This table covers band gap and volume per atom for 7 crystals of space group P3m1. The numbers come from calculations. They were run in VASP with optB86b-vdW.

```
crystal    band gap (eV)  volume per atom (Å³)
ZnPbS2              0.70                26.021
AlBSbP              0.67                19.645
ZnPbSe2             0.54                29.755
ZnPbTe2             0.40                36.322
AlInSbAs            0.00                29.296
GeSnPb3C3           0.00                21.616
Ti2Cu3Ag            0.00                14.308
```

Compare the band gap with the volume per atom. No clear pattern appears. Group the crystals by whether they contain zinc. The 3 that do average 0.55 eV in band gap. The others average 0.17 eV. Here the band gap drops steadily: ZnPbS2 0.70 eV, ZnPbSe2 0.54 eV, ZnPbTe2 0.40 eV. The only change is one element, going down its group.

Some crystals in this list exist only on paper. Whether the others can all be made is not shown by these calculations.